### The maximum zone-centre phonon frequency without LO shift and band gap of crystals of space group P4_2/mnm that contain oxygen

This table gathers the maximum zone-centre phonon frequency without LO shift and band gap of 6 crystals of space group P4_2/mnm that contain oxygen, all computed at the LDA level with Quantum ESPRESSO 7.5.

```
crystal	max. phonon at Γ, no LO shift (cm⁻¹)	band gap (eV)
CdO	503.56	0.0
ZnO	599.45	0.8
SnO2	750.91	1.1
HfO2	819.46	4.0
TiO2	822.23	1.9
BeO	996.53	7.5
```

Among these crystals, BeO has the largest band gap, at 7.5 eV, and CdO the smallest, at 0.0 eV. A larger band gap usually goes along with a higher maximum zone-centre phonon frequency without LO shift, although the pattern is not strict. One departure from the rule concerns HfO2 and TiO2. Although HfO2 has the larger band gap (4.0 eV, compared with 1.9 eV), its maximum zone-centre phonon frequency without LO shift of 819.46 cm⁻¹ is lower than the 822.23 cm⁻¹ of TiO2.

As a rule, LDA yields band gaps that are somewhat smaller than the measured values.